**Calculated minimum direct gaps for crystals that contain oxygen**

In this example, Quantum ESPRESSO 7.5 and PBE were used to calculate the minimum direct gaps for 15 crystals that contain oxygen, and the results are collected in the table below. Before these calculations, the crystal structures had been relaxed with PBEsol. The column with the mean atomic mass is worked out from the formula and is not an output of the calculations.

| crystal | structure | minimum direct gap (eV) | mean atomic mass (u) |
|---|---|---|---|
| GeSn3O8 | Cmmm | 0.96 | 46.4 |
| AlAuO3 | C2/c | 1.70 | 54.4 |
| Li2NbBiO6 | R3 | 1.71 | 41.2 |
| LaTaPb2O6 | C2/m | 2.00 | 83.0 |
| Hf3GeO8 | Pmm2 | 2.17 | 61.3 |
| LaSc2BiO6 | I-42m | 2.32 | 53.4 |
| CuScO2 | P6_3/mmc | 2.34 | 35.1 |
| Nb2O5 | P2/m | 2.54 | 38.0 |
| NaTaO3 | R3c | 2.91 | 50.4 |
| YScAl2O6 | I-42m | 3.07 | 28.4 |
| Si3SnO8 | Cmmm | 3.42 | 27.6 |
| Y3TaO7 | Cmcm | 3.62 | 50.9 |
| ScAl2Ga5O12 | R3 | 3.65 | 32.0 |
| YAlO3 | R32 | 4.39 | 32.8 |
| Sc3AlO6 | R3 | 4.52 | 25.8 |

Looking down the column, Sc3AlO6 has the largest minimum direct gap in the table (4.52 eV), while GeSn3O8 has the smallest (0.96 eV). One trend stands out: when the minimum direct gap is larger, the mean atomic mass is in most cases lower. Not every pair follows it. Compare Y3TaO7 and CuScO2: the minimum direct gap of Y3TaO7 is 3.62 eV, that of CuScO2 is 2.34 eV, but for the mean atomic mass we find 50.9 u for Y3TaO7 and 35.1 u for CuScO2, so the mean atomic mass of Y3TaO7 is higher.